Calculated maximum zone-centre phonon frequency without LO shift, elastic constant C12 and elastic constant C33 of crystals that contain tungsten

The table below lists the maximum zone-centre phonon frequency without LO shift, elastic constant C12 and elastic constant C33 of 9 crystals that contain tungsten, as calculated with PET-MAD-S 1.6 in UPET 0.3.1.

```
crystal          max. phonon at Γ, no LO shift (cm⁻¹)  C12 (GPa)  C33 (GPa)
VW2N3 (R32)                                     554.8        224      655.0
Ta2WN3 (P-6m2)                                  520.5        179      622.2
Li2HfWO6 (P4/m)                                 906.9        121      474.8
V3WP4 (P-3m1)                                   454.6         93      380.5
TiAlWC (P-6m2)                                  643.0         68      332.2
TiAl6W (P4/mmm)                                 381.8        123      277.0
TiCu2WO6 (R-3)                                  785.8        177      273.2
BaW2PbO8 (I-4)                                  929.2         72       86.4
Li2HfWSe6 (R3)                                  309.7         25       84.7
```

VW2N3 is found to have the highest elastic constant C12 in the table (224 GPa), while Li2HfWSe6 has the lowest (25 GPa). Crystals with a higher elastic constant C12 mostly have a higher elastic constant C33 as well. An exception is found in TiCu2WO6 and V3WP4: TiCu2WO6 has the higher elastic constant C12 of the two (177 GPa against 93 GPa), yet its elastic constant C33 is lower than that of V3WP4 (273.2 GPa against 380.5 GPa). Ta2WN3 (elastic constant C12 179 GPa, elastic constant C33 622.2 GPa) and TiCu2WO6 (elastic constant C12 177 GPa, elastic constant C33 273.2 GPa) agree closely in the first property but not in the second.